Density and minimum optical phonon frequency of crystals of space group P4/nmm that contain oxygen

For 7 crystals of space group P4/nmm that contain oxygen, I computed the density and minimum optical phonon frequency with SevenNet 0.13.0 at the SevenNet-l3i5+D3(BJ) level, and the results are collected in the following table.

```
crystal,density (g/cm³),min. optical phonon at Γ (cm⁻¹)
Na2InH4BrO4,3.2,66
Na2InH4O4F,2.8,-32
Na2InH4IO4,3.5,56
GdBrO,7.0,71
LaBiTe2O,7.3,17
ZnSnO2,6.0,16
RbTlO,5.3,26
```

Among these crystals, the minimum optical phonon frequency reaches its maximum of 71 cm⁻¹ for GdBrO and its minimum of −32 cm⁻¹ for Na2InH4O4F. The density does not follow the minimum optical phonon frequency in any evident way here.

Negative entries in this table of phonon frequencies denote imaginary frequencies, and they show that the structure is not stable as given.